For 13 crystals of three elements, the minimum optical phonon frequency, elastic constant C13 and Young's modulus were computed at the PET-OMAD-S level with UPET 0.3.1. The table gives the results.

| crystal | structure | min. optical phonon at Γ (cm⁻¹) | C13 (GPa) | Young's modulus (GPa) |
|---|---|---|---|---|
| Si2Ge3Sn | I-4m2 | 52.96 | 48 | 81.35 |
| Al3Cu3Ir2 | P3m1 | 24.90 | 138 | 79.07 |
| TaNbRu6 | P4/mmm | 114.70 | 227 | 318.79 |
| RbLiH2 | P4/mmm | -532.80 | 6 | 29.32 |
| HfTi2N3 | P-3m1 | 139.66 | 185 | 385.87 |
| CaLaSn6 | P4/mmm | 45.07 | 46 | 50.39 |
| TiRu6W | P4/mmm | 115.67 | 222 | 325.78 |
| InMo3Te3 | P6_3/m | 36.34 | 19 | 58.00 |
| Ta2NbP3 | P-6m2 | 120.92 | 159 | 273.32 |
| Hf2SiC | R-3m | 118.37 | 111 | 199.38 |
| TiMoN2 | P4/mmm | -265.31 | 146 | 308.38 |
| B3PN2 | I-4m2 | 358.13 | 148 | 539.34 |
| TaInC2 | P6_3mc | 47.51 | 110 | 120.49 |

No crystal in the table exceeds the Young's modulus of B3PN2, and none falls below that of RbLiH2. The table shows a tendency for the elastic constant C13 to rise along with the Young's modulus. An exception appears between B3PN2 (Young's modulus 539.34 GPa, elastic constant C13 148 GPa) and TaNbRu6 (Young's modulus 318.79 GPa, elastic constant C13 227 GPa). The Young's modulus is higher for B3PN2, but its elastic constant C13 is lower. Likewise, TaInC2 has a higher Young's modulus than Al3Cu3Ir2 (120.49 GPa against 79.07 GPa), and still its elastic constant C13 is lower: 110 GPa for TaInC2, 138 GPa for Al3Cu3Ir2. The 3 crystals that contain nitrogen have a mean Young's modulus of 411.20 GPa, the others one of 153.59 GPa.

Negative entries in the phonon table stand for imaginary frequencies. Where they appear, the structure is not stable in this form.